The table below lists the density of states near the Fermi level and distance to the site's neighbours of 15 point defects in crystals that contain gold. All values were calculated with PBEsol in the unnamed plane-wave code.

| crystal | crystal structure | defect | DOS within 0.4 eV of the Fermi level (states/eV per atom) | mean distance to neighbours (Å) |
|---|---|---|---|---|
| AuSn | NiAs type | 12.5% Ga | 0.4 | 2.8480 |
| Au5Sn | R32 | Fe-doped, cell of 24 atoms | 0.4 | 2.8736 |
| TiAu2 | I4/mmm | Pt-doped, cell of 27 atoms | 0.7 | 2.7711 |
| Au6GeSn | Pmm2 | Sb-doped, cell of 32 atoms | 0.3 | 2.9664 |
| LiGaAu | half-Heusler | 6.25% Cu | 0.4 | 2.5678 |
| Ni2CuAuSn4 | P2/m | Ga-doped, cell of 32 atoms | 0.4 | 2.7078 |
| NbAu2 | P6/mmm | Hf-doped, cell of 27 atoms | 0.3 | 2.9802 |
| Nb3Au2 | I4/mmm | Ti-doped, cell of 25 atoms | 0.7 | 3.0053 |
| Co2AuSn | Pmmm | 25% In, +1% biaxial strain in the (100) plane | 1.1 | 2.7422 |
| BeAu | P2_13 | Ga-doped, cell of 32 atoms | 0.1 | 2.6103 |
| AuPt7 | Fm-3m | 3.57% Pd | 1.3 | 2.7801 |
| Ba3Zn2Au2P4 | P-3m1 | Hg-doped, cell of 44 atoms | 0.2 | 2.6440 |
| Zn5Au | P-62m | 3.33% Al | 0.2 | 2.7450 |
| Au | fcc | 1.85% Ca | 0.3 | 2.9291 |
| Hf2Au | I4/mmm | Zr-doped, −0.75% biaxial strain in the (001) plane, cell of 27 atoms | 0.5 | 3.0709 |

Of all the entries, Zr-doped Hf2Au shows the largest distance to the site's neighbours (3.0709 Å), while LiGaAu with 6.25% Cu shows the smallest distance to the site's neighbours (2.5678 Å). No evident connection between the distance to the site's neighbours and the density of states near the Fermi level can be discerned in these data. Although the distance to the site's neighbours of Pt-doped TiAu2 (2.7711 Å) is close to that of AuPt7 with 3.57% Pd (2.7801 Å), the two crystals differ markedly in density of states near the Fermi level: 0.7 states/eV per atom against 1.3 states/eV per atom.